### Calculated surface energy, electron affinity and band gap of films that contain oxygen

The table below lists the surface energy, electron affinity and band gap of 12 films that contain oxygen, as calculated with PBEsol in Quantum ESPRESSO.

| crystal | crystal structure | film | surface energy (J/m²) | electron affinity (eV) | band gap (eV) |
|---|---|---|---|---|---|
| V2O5(010) | Pmmn | 11.7 Å | 0.7 | 5.44 | 1.22 |
| LiGaO2(100) | Pna2_1 | 13.5 Å | 1.4 | 3.73 | 2.00 |
| ScInO3(100) | C2/m | 17.2 Å | 1.0 | 4.10 | 2.11 |
| TaNbO5(010) | P2_1/m | 5.7 Å | 0.7 | 3.92 | 2.26 |
| Li2SnO3(100) | Cmc2_1 | 5.0 Å | 0.6 | 3.71 | 2.51 |
| TiO2(110) | I4_1/amd | 8.0 Å | 1.2 | 4.38 | 2.58 |
| PbSO3(010) | P2_1/m | 10.6 Å | 0.4 | 3.05 | 3.08 |
| YVO4(001) | I4_1/a | 5.6 Å | 0.7 | 4.14 | 3.19 |
| Li2GeO3(100) | Cmc2_1 | 4.8 Å | 0.6 | 2.38 | 3.72 |
| BiPO4(001) | Cmcm | 14.4 Å | 0.4 | 3.51 | 3.76 |
| CaAl2O4(010) | P2_1/m | 9.4 Å | 1.0 | 1.43 | 4.03 |
| HfO2(100) | rutile | 9.6 Å | 1.4 | 3.45 | 4.27 |

Among the crystals in the table, HfO2(100) has the largest band gap, at 4.27 eV, while V2O5(010) has the smallest, at 1.22 eV. As a rule, those crystals whose band gap is larger have an electron affinity that is smaller. Not every pair follows the trend. TiO2(110), whose band gap is larger than that of LiGaO2(100) (2.58 eV versus 2.00 eV), has an electron affinity of 4.38 eV, which is larger than the 3.73 eV found for LiGaO2(100).